Calculated minimum direct gaps of crystals that contain barium

The table below lists the minimum direct gaps of 14 crystals that contain barium, calculated with G0W0@PBE in VASP 6.6.1. Before these calculations, all structures had been relaxed with PBE. Mean atomic masses were obtained from the formulas, not from the calculations.

\begin{tabular}{lrr}
\hline
crystal & mean atomic mass (u) & minimum direct gap (eV) \\
\hline
BaLiBi (P-6m2) & 117.75 & 0.81 \\
BaMgTeSe (R3m) & 92.05 & 2.67 \\
BaSrSeO (P4/mmm) & 79.98 & 2.69 \\
BaTe (rock salt) & 132.47 & 3.04 \\
BaZr2PbO6 (P4/mmm) & 62.30 & 4.08 \\
BaHf2PbO6 (P4/mmm) & 79.75 & 4.17 \\
Ba2HfTiO6 (Pmm2) & 59.70 & 4.35 \\
BaCaYNbO6 (F-43m) & 45.52 & 4.42 \\
BaTiO3 (R3m) & 46.64 & 4.64 \\
Ba2ZrHfO6 (P4/mmm) & 64.04 & 4.84 \\
BaSb2O6 (P-31m) & 52.98 & 4.89 \\
BaSrHf2O6 (P4/mmm) & 67.79 & 5.43 \\
BaCO3 (R3m) & 39.47 & 6.72 \\
BaSnF6 (R-3) & 46.25 & 9.70 \\
\hline
\end{tabular}

Crystals with a larger minimum direct gap mostly have a lower mean atomic mass. Compared with BaCaYNbO6, BaSrHf2O6 has the larger minimum direct gap (5.43 eV against 4.42 eV), but its mean atomic mass, 67.79 u, is higher than the 45.52 u of BaCaYNbO6.